For 6 crystals that contain carbon, the table gives the densities of states at the Fermi level. These are calculated values, obtained with SCAN in VASP. Note that the mean atomic mass comes from the formula alone, not from the calculations.

| crystal | structure | mean atomic mass (u) | DOS at the Fermi level (states/eV per atom) |
|---|---|---|---|
| Ta4Ge3C | P-43m | 119 | 0.5 |
| WC | P6_3mc | 98 | 0.4 |
| NbC | rock salt | 52 | 0.4 |
| TaC | rock salt | 96 | 0.3 |
| Ge3Sn4C | P-43m | 88 | 0.1 |
| Si4Ge3C | P-43m | 43 | 0.0 |

There is a tendency for the density of states at the Fermi level and the mean atomic mass to rise together, so a higher density of states at the Fermi level usually comes with a higher mean atomic mass. Compare NbC and TaC. The density of states at the Fermi level is higher for NbC (0.4 states/eV per atom against 0.3 states/eV per atom), but the mean atomic mass of NbC is lower (52 u against 96 u), contrary to the trend.